Crystals of four elements: elastic constant C13, elastic constant C12 and density

For 12 crystals of four elements, elastic constant C13, elastic constant C12 and density were computed. The method was SevenNet-l3i5, and the program was SevenNet. The table shows the results.

```
crystal	C13 (GPa)	C12 (GPa)	density (g/cm³)
CdFeIrPb (P4mm)	118.66	126.3	13.2
Hf2AlW2C3 (P-3m1)	117.80	117.0	12.1
MnCdFePb (P4mm)	78.25	94.2	9.8
Zr3GaMo3Sn (R3)	122.83	109.9	8.4
CrInFeCu (P4mm)	124.65	144.0	8.2
Ag3Bi2SbSe6 (P-3m1)	45.53	48.4	7.4
ScZrTaO6 (P4_2nm)	139.16	171.6	6.1
Mg3Zn4CdO8 (R-3m)	106.46	125.5	5.7
Li2TaPO6 (P4/m)	55.11	124.3	5.5
Zn3Sn2PbP6 (P-4m2)	46.36	27.7	4.8
RbKMg2F6 (P4/mmm)	39.02	39.7	3.5
Al8Sb3AsP4 (R3m)	37.59	39.3	3.3
```

- A higher elastic constant C13 mostly goes with a higher elastic constant C12.
- Zr3GaMo3Sn and Mg3Zn4CdO8 break the trend. The elastic constant C13 is higher for Zr3GaMo3Sn (122.83 GPa) than for Mg3Zn4CdO8 (106.46 GPa). The elastic constant C12 is lower for Zr3GaMo3Sn (109.9 GPa) than for Mg3Zn4CdO8 (125.5 GPa).
- ScZrTaO6 has the highest elastic constant C13 in the table, 139.16 GPa. The lowest elastic constant C13 belongs to Al8Sb3AsP4, with 37.59 GPa.
- 3 crystals contain phosphorus. Their mean elastic constant C13 is 46.35 GPa. For the others it is 99.15 GPa.